We calculated the degree of spin polarisation near the Fermi level, maximum atomic spin moment and density of states near the Fermi level of 9 crystals that contain iron with r2SCAN-L in VASP 6.6.1. The table collects the results. Prior to these calculations, the structures were relaxed with PBEsol.

```
crystal,degree of spin polarisation (%),max. spin moment of an atom (μB),DOS within 0.2 eV of the Fermi level (states/eV per atom)
Ca2FePbO6 (I4/m),71.46,1.8,0.20
Ga2Fe4Co (R-3m),25.14,2.3,0.67
In2Fe4Co (R-3m),25.50,2.5,0.58
Fe2Ir7 (P-31m),5.19,2.6,1.08
Sr2FePbO6 (I4/m),21.23,2.6,0.17
Ba2FePbO6 (Fm-3m),15.73,2.6,0.10
FeCo2Ni (P4/mmm),63.02,2.7,0.81
FeCo2Pt (P4/mmm),60.05,2.8,0.84
FeCoPdPt (Pmmm),38.62,3.1,0.51
```

Of all entries, Ca2FePbO6 has the highest degree of spin polarisation near the Fermi level and Fe2Ir7 the lowest degree of spin polarisation near the Fermi level, with 71.46 % and 5.19 %. The degree of spin polarisation near the Fermi level and the density of states near the Fermi level show no clear relation in this table.